For 13 crystals that contain mercury I computed the minimum optical phonon frequency and volume per atom using PBE as implemented in VASP. The values are collected below.

```
crystal	structure	min. optical phonon at Γ (cm⁻¹)	volume per atom (Å³)
HgSiPN	P3m1	63.16	17.75
NaCuHg	P-6m2	60.78	21.57
HgSiSbN	P3m1	37.45	22.27
MgZn2HgS4	P3m1	29.83	22.50
MnHgS2	P3m1	36.22	24.41
HgSO4	F-43m	-149.62	25.64
ZnHgSiSe4	I-4	44.47	26.98
HgS	wurtzite	24.55	27.05
InHg	R-3m	46.83	27.34
LiHgSi12	P6/mmm	-163.20	29.85
ZnHg2Te3	C2	23.13	31.78
Mg2CdHgTe4	Cm	24.53	35.47
CdHg4Te5	I-4m2	19.20	36.77
```

In this set the volume per atom is smallest for HgSiPN (17.75 Å³) and largest for CdHg4Te5 (36.77 Å³). I see the volume per atom and the minimum optical phonon frequency moving in opposite directions in most cases: a crystal with a larger volume per atom usually has a lower minimum optical phonon frequency.

Compare InHg with MgZn2HgS4: the first has the larger volume per atom (27.34 Å³ against 22.50 Å³) and still the higher minimum optical phonon frequency (46.83 cm⁻¹ against 29.83 cm⁻¹). Mg2CdHgTe4 and HgSO4 likewise break the pattern. Of the two, Mg2CdHgTe4 has the larger volume per atom, 35.47 Å³ against 25.64 Å³ for HgSO4. Even so, the minimum optical phonon frequency I obtained for Mg2CdHgTe4, 24.53 cm⁻¹, is higher than the −149.62 cm⁻¹ of HgSO4. The 3 crystals that contain tellurium have a mean volume per atom of 34.67 Å³, the others one of 24.54 Å³. A negative value in this table of phonon frequencies stands for an imaginary frequency. I take that to mean the structure is not stable in this form.